Results for crystals that contain sulfur: band gap and elastic constant C12

This table summarises the band gap and elastic constant C12 of 7 crystals that contain sulfur. Each value comes from an HSE06+D3 calculation run in VASP.

| crystal | band gap (eV) | C12 (GPa) |
|---|---|---|
| CSO (R3m) | 6.2 | 3.48 |
| ScSiS3 (P-31m) | 2.0 | 27.70 |
| AlSiPS (P3m1) | 1.9 | 30.75 |
| AlGePS (P3m1) | 1.7 | 29.67 |
| AlSnPS (P3m1) | 1.6 | 27.77 |
| Zr2SeS3 (P-3m1) | 1.4 | 24.88 |
| Zr2Se3S (P-3m1) | 1.1 | 22.65 |

Of the crystals listed, AlSiPS has the highest elastic constant C12 (30.75 GPa) and CSO the lowest (3.48 GPa). There is no obvious connection between the elastic constant C12 and the band gap of these crystals. In the series AlSiPS 30.75 GPa, AlGePS 29.67 GPa, AlSnPS 27.77 GPa, where only one element changes down a group, the elastic constant C12 falls at every step. The mean elastic constant C12 is 29.40 GPa among the 3 crystals that contain phosphorus and 19.68 GPa among the rest.